For 9 films with (11-20) faces, the mean nearest-neighbour distance, work function and band gap were calculated with PBE using the unnamed plane-wave code, and the results are collected in the table below.

| crystal | crystal structure | film | mean nearest-neighbour distance (Å) | work function (eV) | band gap (eV) |
|---|---|---|---|---|---|
| La2ScFeO6(11-20) | P-6m2 | 5.7 Å | 2.0194 | 2.63 | 0.0 |
| LaY(11-20) | R3m | 5.5 Å | 3.4806 | 2.81 | 0.0 |
| SiGe2Pb(11-20) | P3m1 | 10.6 Å | 2.5134 | 4.18 | 0.0 |
| GeSn4C3(11-20) | R3m | 5.7 Å | 2.0500 | 4.33 | 0.0 |
| Ge2Sn3C(11-20) | P3m1 | 6.2 Å | 2.3998 | 4.39 | 0.0 |
| FePd(11-20) | R-3m | 8.2 Å | 2.5605 | 4.43 | 0.0 |
| CoCu(11-20) | WC type | 8.7 Å | 2.4046 | 4.46 | 0.0 |
| InCu2Sb(11-20) | P-6m2 | 6.3 Å | 2.5871 | 4.51 | 0.0 |
| Al3NiPt(11-20) | – | 8 Å, Al at the surface | 2.4697 | 4.68 | 0.0 |

There is no evident trend linking the mean nearest-neighbour distance to the work function across these entries. The mean nearest-neighbour distance ranges from 2.0194 Å for La2ScFeO6(11-20) up to 3.4806 Å for LaY(11-20).